### Computed gap between filled and empty levels and maximum atomic spin moment of point defects in crystals that contain germanium

For 6 point defects in crystals that contain germanium, the gap between filled and empty levels and maximum atomic spin moment were obtained from optB86b-vdW calculations carried out in VASP 6.6.1, and the results are compiled below. Prior to these calculations, all structures were relaxed with PBE.

| crystal | crystal structure | defect | gap between filled and empty levels (eV) | max. spin moment of an atom (μB) |
|---|---|---|---|---|
| SiGe5N8 | Pm | Ge vacancy (site 4 of 5), cell of 41 atoms | 0.000 | 0.7 |
| SiGeO4 | Cc | Ge vacancy (site 1 of 2), cell of 23 atoms | 0.487 | 0.8 |
| Ge3N4 | P6_3/m | Ge vacancy, cell of 27 atoms | 0.000 | 0.6 |
| Mg2TiGeO6 | R3 | Mg vacancy (site 2 of 2), cell of 39 atoms | 0.100 | 0.3 |
| Si2GeN4 | P2_1/m | 12.5% C | 0.087 | 0.3 |
| Si3Ge3N8 | P-6 | C-doped, cell of 28 atoms | 0.468 | 0.4 |

The maximum atomic spin moment and the gap between filled and empty levels of the listed crystals do not appear to be correlated in any clear way.